**Calculated maximum atomic spin moment and formation energy of crystals that contain praseodymium**

I used the unnamed code with PBE to calculate the maximum atomic spin moment and formation energy of 9 crystals that contain praseodymium. The table collects the results. Unlike the other columns, the mean atomic mass comes from the formula, not from the calculations.

\begin{tabular}{lrrrr}
\hline
crystal & structure & max. spin moment of an atom (μB) & mean atomic mass (u) & formation energy (eV/atom) \\
\hline
Pr3AlC & Pm-3m & 1.85 & 92.3 & -0.29 \\
Pr3ZnC & Pm-3m & 1.94 & 100.0 & -0.19 \\
Pr3CdC & Pm-3m & 1.97 & 109.4 & -0.25 \\
Pr2Co2I & P6\_3/mmc & 2.22 & 105.3 & -0.64 \\
PrNi2Sb2 & I4/mmm & 2.23 & 100.4 & -0.59 \\
LaPrV2O6 & P4/mmm & 2.25 & 47.8 & -2.84 \\
Pr2ZrCoO6 & Fm-3m & 2.27 & 52.8 & -2.68 \\
Pr2Ni2I & P6\_3/mmc & 2.28 & 105.2 & -0.74 \\
PrPd2Sb2 & I4/mmm & 2.30 & 119.5 & -0.77 \\
\hline
\end{tabular}

In most pairs of crystals, the one with the larger maximum atomic spin moment has the lower formation energy. One deviation concerns Pr2Ni2I and LaPrV2O6: with 2.28 μB against 2.25 μB, Pr2Ni2I has the larger maximum atomic spin moment, yet its formation energy, -0.74 eV/atom, is higher than the -2.84 eV/atom of LaPrV2O6. With a maximum atomic spin moment of 2.27 μB for Pr2ZrCoO6 and 2.28 μB for Pr2Ni2I, the two are close in maximum atomic spin moment. Their formation energy, however, is -2.68 eV/atom and -0.74 eV/atom. A mean formation energy of -0.24 eV/atom is found for the 3 crystals that contain carbon, against -1.38 eV/atom for the remaining ones.